Computed change in volume per atom, substitution energy and distance to the site's neighbours for mercury-doped crystals

Below are SevenNet-l3i5 values of change in volume per atom, substitution energy and distance to the site's neighbours for 7 mercury-doped crystals, all calculated with SevenNet.

```
crystal	crystal structure	defect	change in volume (%)	substitution energy (eV)	mean distance to neighbours (Å)
Cd2SeS	P3m1	Hg-doped, −2.4% biaxial strain in the (0001) plane, cell of 36 atoms	0.114	0.9	2.6452
AlCu	C2/m	Hg-doped, cell of 30 atoms	1.798	0.7	2.8307
AlRu	CsCl type	Hg-doped, cell of 32 atoms	2.067	3.2	2.7085
Al2In5AsP6	Imm2	Hg-doped, cell of 28 atoms	1.389	1.7	2.5924
ScAlInN3	P3m1	Hg-doped, cell of 36 atoms	0.393	2.9	2.2462
AlGaInP3	P3m1	Hg-doped, cell of 36 atoms	1.272	1.8	2.5571
In3CuAs2Te2	P-4m2	Hg-doped, cell of 32 atoms	2.478	0.2	2.8540
```

Hg-doped Cd2SeS sits at the bottom of the change in volume per atom range with 0.114 %, and Hg-doped In3CuAs2Te2 at the top with 2.478 %. Across the table, a larger change in volume per atom and a larger distance to the site's neighbours generally occur together. Hg-doped AlGaInP3 runs against this trend: its change in volume per atom is larger than that of Hg-doped Cd2SeS (1.272 % against 0.114 %), yet its distance to the site's neighbours is smaller (2.5571 Å against 2.6452 Å).

All defects are treated as neutral. Their energies are given for exchange of atoms with the pure elements.